**Calculated distance to the site's neighbours, gap between filled and empty levels and change in volume per atom for point defects in crystals that contain oxygen**

This table covers distance to the site's neighbours, gap between filled and empty levels and change in volume per atom for 10 point defects in crystals that contain oxygen. The numbers come from calculations. They were run in VASP 6.6.1 with PBEsol.

```
crystal    crystal structure                      defect  mean distance to neighbours (Å)  gap between filled and empty levels (eV)  change in volume (%)
YTaO4                   P2/c                     6.25% P                            2.383                                     0.423                 5.068
La3FeO6                   R3                     16.7% N                            1.774                                     0.618                −0.774
Ba2HfTiO6               Amm2  Zr-doped, cell of 40 atoms                            2.078                                     2.624                 1.248
In2O3                   Ia-3  Cd-doped, cell of 40 atoms                            2.259                                     0.000                 0.485
GaIn3O6                   R3  Ge-doped, cell of 40 atoms                            1.955                                     0.000                 0.695
Ga2O3                   C2/m  Si-doped, cell of 30 atoms                            1.666                                     0.000                 0.769
LiNbO2              P6_3/mmc  Si-doped, cell of 32 atoms                            2.567                                     0.031                13.103
ZrHf3O8                I-42m                    8.33% Si                            1.695                                     4.097                −0.879
ZrO2                P4_2/nmc  Ta-doped, cell of 24 atoms                            1.991                                     0.000                −0.716
Si3GeO8                 C2/m                    16.7% Al                            1.872                                     0.000                 1.854
```

Sort the crystals by gap between filled and empty levels. The change in volume per atom then shows no clear order.